Table of density of states near the Fermi level and Fermi velocity for crystals of space group P4/mmm

We calculated the density of states near the Fermi level and Fermi velocity of 11 crystals of space group P4/mmm with AM05, using Elk 10.4.9. The results are listed below. The geometries used here come from earlier relaxations with r2SCAN. The mean atomic mass is not a calculated result. It follows directly from the formula.

```
crystal   DOS within 0.2 eV of the Fermi level (states/eV per atom)  mean Fermi velocity (×10⁵ m/s)  mean atomic mass (u)
NbCu2Pt                                                        1.22                             3.0                   104
TiAl                                                           0.93                             3.6                    37
NbPtRu2                                                        0.82                             4.5                   123
NbPtRh2                                                        0.67                             3.7                   123
In2Ni                                                          0.52                             7.2                    96
In2Rh                                                          0.50                             7.0                   111
Nb2CN                                                          0.44                             7.8                    53
In2Cu                                                          0.35                            11.5                    98
NiRuSi2                                                        0.34                             4.7                    54
CdSnTeSe                                                       0.23                             6.7                   109
SrAgO2                                                         0.16                             8.1                    57
```

Of all entries, NbCu2Pt has the highest density of states near the Fermi level (1.22 states/eV per atom) and SrAgO2 the lowest density of states near the Fermi level (0.16 states/eV per atom). Compared pair by pair, the crystal whose Fermi velocity is higher usually has the lower density of states near the Fermi level. The tendency does not hold for In2Ni and NiRuSi2. Although In2Ni has a higher Fermi velocity (7.2 ×10⁵ m/s against 4.7 ×10⁵ m/s), its density of states near the Fermi level of 0.52 states/eV per atom is higher than the 0.34 states/eV per atom of NiRuSi2.